For 10 crystals that contain oxygen I give here the density and density of states near the Fermi level. The values come from my own calculations with LAK, run in VASP. I did not calculate the mean atomic mass: it follows from the formula alone.

\begin{tabular}{lrrrr}
\hline
crystal & structure & mean atomic mass (u) & density (g/cm³) & DOS within 0.2 eV of the Fermi level (states/eV per atom) \\
\hline
ReWO6 & P4/mmm & 58.26 & 7.0 & 0.177 \\
Sr2MoO4 & I4/mmm & 47.88 & 5.5 & 0.328 \\
KLaNb2O6 & I-42m & 45.98 & 5.7 & 0.298 \\
In2CdGeO6 & P-6m2 & 51.07 & 6.3 & 0.070 \\
KYNb2O6 & I-42m & 40.98 & 5.3 & 0.411 \\
NbPb2O4 & I4/mmm & 81.61 & 8.6 & 0.425 \\
BaMoO3 & cubic perovskite & 56.26 & 6.8 & 0.419 \\
BiO2 & P4\_2/mnm & 80.33 & 8.4 & 0.367 \\
CrMoO6 & P4/mmm & 30.49 & 3.9 & 0.446 \\
TaO2 & rutile & 70.98 & 9.8 & 0.350 \\
\hline
\end{tabular}

The highest density in the table belongs to TaO2 (9.8 g/cm³), the lowest to CrMoO6 (3.9 g/cm³). Where one crystal has a higher mean atomic mass than another, its density is usually higher too. Sr2MoO4 has a higher mean atomic mass than KLaNb2O6 (47.88 u against 45.98 u), yet its density is lower: 5.5 g/cm³ against 5.7 g/cm³. Density is mean atomic mass over volume per atom. The volume per atom of Sr2MoO4 is 14.454 Å³, that of KLaNb2O6 is 13.351 Å³, and this difference more than makes up for the heavier atoms of Sr2MoO4. I compared the 3 crystals that contain molybdenum with the remainder. Their mean density is 5.4 g/cm³, that of the others 7.3 g/cm³.